I calculated the shear modulus and longitudinal speed of sound of 11 crystals that contain strontium with PBEsol, running VASP 6.6.1, and set out the values in the table below.

| crystal | shear modulus (GPa) | longitudinal speed of sound (km/s) |
|---|---|---|
| SrTeO3 (P2_1/m) | 22.46 | 3.99 |
| Sr2TeO (P4/mmm) | 29.52 | 4.26 |
| Sr2AgAuO4 (C2/m) | 33.37 | 4.31 |
| SrPbO2 (P4/mmm) | 49.07 | 4.54 |
| Sr2LiAuO4 (P4/mmm) | 50.81 | 4.96 |
| BaSr3F8 (Pm-3m) | 31.76 | 4.97 |
| Sr2ZnN2 (I4/mmm) | 37.46 | 5.05 |
| BaSrO2 (P4/mmm) | 46.00 | 5.08 |
| Sr3VO4 (Pm-3m) | 66.47 | 6.15 |
| SrMnSeO6 (P312) | 55.57 | 6.37 |
| Sr2TaAlO6 (P4/mmm) | 118.49 | 7.16 |

I find that shear modulus and longitudinal speed of sound tend to rise together: where the shear modulus is higher, the longitudinal speed of sound is usually higher as well. A counterexample: SrPbO2 (shear modulus 49.07 GPa, longitudinal speed of sound 4.54 km/s) and BaSr3F8 (shear modulus 31.76 GPa, longitudinal speed of sound 4.97 km/s). The shear modulus of SrPbO2 is higher, yet its longitudinal speed of sound is lower. A further exception concerns Sr2LiAuO4 and Sr2ZnN2: Sr2LiAuO4 has the higher shear modulus (50.81 GPa against 37.46 GPa), yet its longitudinal speed of sound of 4.96 km/s is lower than the 5.05 km/s of Sr2ZnN2. The highest longitudinal speed of sound in the table belongs to Sr2TaAlO6 and the lowest to SrTeO3.